## Computed values for crystals that contain potassium: band gaps

For 11 crystals that contain potassium, we collect here the band gaps as calculated with SCAN using VASP. Before these calculations, all structures were relaxed with PBE. Note on the columns: the mean atomic mass is derived from the formula, not from the calculations.

| crystal | structure | mean atomic mass (u) | band gap (eV) |
|---|---|---|---|
| K2AuSb | Cmcm | 99.2 | 1.2 |
| K4BiAsO5 | Amm2 | 47.3 | 0.0 |
| K4BiSbO5 | Amm2 | 51.6 | 0.0 |
| K4AgAuSb2 | C2/m | 88.1 | 1.3 |
| K2AgSb | Cmcm | 77.0 | 1.4 |
| KNiS2 | C2/c | 40.5 | 0.0 |
| KAuC2N2 | R-3 | 48.0 | 3.1 |
| K4Bi2O5 | Amm2 | 59.5 | 0.0 |
| KBiO3 | R-3c | 59.2 | 0.2 |
| K3NaCr2O8 | P-3m1 | 26.6 | 3.2 |
| KAg3Se2 | C2/m | 86.8 | 0.2 |

With a mean atomic mass of 47.3 u for K4BiAsO5 and 48.0 u for KAuC2N2, the two are almost alike in this respect, but their band gap is quite different: 0.0 eV against 3.1 eV. For these crystals, the mean atomic mass and the band gap appear to vary independently of each other. Taken as a group, the 4 crystals that contain bismuth show a mean band gap of 0.1 eV. For the remaining crystals the mean is 1.5 eV.